This table holds calculated values, not measured ones: the density and volume per atom of 6 crystals of space group P-3m1 that contain copper, obtained with rSCAN in GPAW.

\begin{tabular}{lrr}
\hline
crystal & density (g/cm³) & volume per atom (Å³) \\
\hline
Al2Cu & 4.538 & 14.333 \\
ScAlCu2O4 & 4.828 & 11.308 \\
ScGaCu2O4 & 5.365 & 11.829 \\
AlGaCu2O4 & 5.693 & 10.492 \\
AlInCu2O4 & 5.878 & 11.755 \\
GaInCu2O4 & 6.349 & 12.281 \\
\hline
\end{tabular}

Of all the crystals here, Al2Cu has the largest volume per atom (14.333 Å³), while AlGaCu2O4 has the smallest (10.492 Å³). There is no clear tendency linking the volumes per atom and the densities of these crystals. Throughout, density means mean atomic mass over volume per atom. For masses in u and volumes in Å³, a factor of 1.6605 yields g/cm³.